**Minimum direct gap, formation energy, minimum optical phonon frequency and mean nearest-neighbour distance for a set of crystals of space group R3m**

PBE+D4 calculations performed in CP2K provide the minimum direct gap, formation energy, minimum optical phonon frequency and mean nearest-neighbour distance of the 8 crystals of space group R3m collected here.

\begin{tabular}{lrrrr}
\hline
crystal & minimum direct gap (eV) & formation energy (eV/atom) & min. optical phonon at Γ (cm⁻¹) & mean nearest-neighbour distance (Å) \\
\hline
As2Te2Se & 0.2 & -0.041 & 40 & 2.784 \\
AlTlP2 & 0.5 & -0.157 & 61 & 2.419 \\
AlGaSbAs & 0.4 & -0.183 & 58 & 2.515 \\
GaBP2 & 1.2 & -0.197 & 183 & 2.064 \\
AlGaSbP & 0.4 & -0.224 & 60 & 2.441 \\
InSbSe3 & 0.5 & -0.393 & 50 & 2.777 \\
Al2AsP & 2.2 & -0.509 & 88 & 2.386 \\
ZnSiN2 & 0.9 & -0.634 & 164 & 1.780 \\
\hline
\end{tabular}

A larger mean nearest-neighbour distance is, for most entries, accompanied by a lower minimum optical phonon frequency. One exception concerns GaBP2 and ZnSiN2. The mean nearest-neighbour distance is larger for GaBP2 (2.064 Å) than for ZnSiN2 (1.780 Å), whereas the minimum optical phonon frequency is higher for GaBP2 (183 cm⁻¹) than for ZnSiN2 (164 cm⁻¹). With 2.784 Å, As2Te2Se has the largest mean nearest-neighbour distance of all entries, whereas the mean nearest-neighbour distance of ZnSiN2, 1.780 Å, is the smallest.